Below are the lattice parameter a, band gap and density of 6 crystals of space group P6_3/mmc that contain selenium. Each value comes from an r2SCAN+D3(BJ)-ATM calculation carried out in the unnamed plane-wave code.

| crystal | a (Å) | band gap (eV) | density (g/cm³) |
|---|---|---|---|
| RuSe2 | 3.4316 | 0.0 | 6.995 |
| NbSe2 | 3.4646 | 0.0 | 6.152 |
| InSe | 4.0260 | 0.9 | 5.387 |
| WSe2 | 3.3026 | 1.2 | 9.087 |
| AlCuSe2 | 3.7254 | 1.3 | 4.764 |
| GaSe | 3.7576 | 1.5 | 4.984 |

The lattice parameter a ranges from 3.3026 Å for WSe2 up to 4.0260 Å for InSe. On the whole, the lattice parameter a is smaller where the density is higher, although the rule is not strict. InSe and AlCuSe2 provide a counterexample. The density of InSe is higher (5.387 g/cm³ against 4.764 g/cm³), but the lattice parameter a of InSe is larger (4.0260 Å against 3.7254 Å).